## Properties of crystals of space group P6_3mc: band gaps

Calculations with WC in Quantum ESPRESSO supplied the band gaps shown below for 8 crystals of space group P6_3mc. The geometries were taken from an earlier relaxation with r2SCAN. Unlike the other columns, the mean atomic mass comes from the formula rather than from the calculations.

\begin{tabular}{lrr}
\hline
crystal & mean atomic mass (u) & band gap (eV) \\
\hline
BiTeF & 119 & 1.18 \\
HfGeO4 & 53 & 4.65 \\
TiRuCN & 44 & 0.00 \\
LaTeF & 95 & 1.50 \\
MgCd2S3 & 58 & 1.46 \\
ZnTe & 96 & 1.12 \\
ZnS & 49 & 1.97 \\
TiNbAlC & 45 & 0.00 \\
\hline
\end{tabular}

Across the table, the band gap does not follow the mean atomic mass in any evident way.